Ionisation energy and minimum direct gap of films that contain phosphorus: calculated values

The table lists the ionisation energy and minimum direct gap of 9 films that contain phosphorus. I calculated all values with PBEsol in GPAW 26.7.0. The geometries come from a prior relaxation carried out with PBE.

```
crystal         crystal structure                     film  ionisation energy (eV)  minimum direct gap (eV)
Ga2SbAsP2(100)               Imm2                    5.9 Å                     5.1                     0.34
In3SbAsP(100)                Imm2                   11.1 Å                     4.6                     0.45
SrCd2P2(0001)                   –  15 Å, Cd at the surface                     4.3                     0.62
AlGa2As2P(010)               Imm2                    6.0 Å                     5.2                     0.73
Ga6AsP5(100)                   C2                   17.6 Å                     5.2                     0.98
GaAlP2(100)                 P-4m2                    9.7 Å                     5.5                     1.29
Al2AsP(11-20)                P3m1                    6.0 Å                     5.6                     1.37
Ga3InP4(11-20)               P3m1                    9.9 Å                     5.4                     1.59
AlGaPN(11-20)                 R3m                    3.5 Å                     5.9                     2.62
```

Crystals with a higher ionisation energy mostly have a larger minimum direct gap as well. Ga2SbAsP2(100) does not follow this: its ionisation energy is higher than that of SrCd2P2(0001) (5.1 eV against 4.3 eV), yet its minimum direct gap is smaller (0.34 eV against 0.62 eV).